Table 1 lists the band gaps of 9 crystals that contain hafnium, calculated at the PBE0@PBE level with GPAW. Structural relaxation had been carried out beforehand with PBEsol. Unlike the other columns, the mean atomic mass is obtained from the formula rather than from the calculations.

| crystal | structure | mean atomic mass (u) | band gap (eV) |
|---|---|---|---|
| HfC | P6_3mc | 95.25 | 1.9 |
| HfSiC2 | Cm | 57.65 | 2.2 |
| HfZn2PbO6 | R3 | 61.24 | 4.0 |
| HfSiGeSnO8 | I-4 | 43.83 | 5.3 |
| HfSiO4 | I4_1md | 45.10 | 6.0 |
| MgHf2CdO6 | R3 | 58.97 | 6.0 |
| Sr2ZrHfO6 | Pmm2 | 54.09 | 6.1 |
| KLaHf2O6 | Amm2 | 63.10 | 6.2 |
| KLaHf2O6 | Pmm2 | 63.10 | 6.3 |

For these crystals, knowing the band gap gives little indication of the mean atomic mass. KLaHf2O6 (Pmm2) shows the largest band gap in the set, 6.3 eV, and HfC the smallest, 1.9 eV.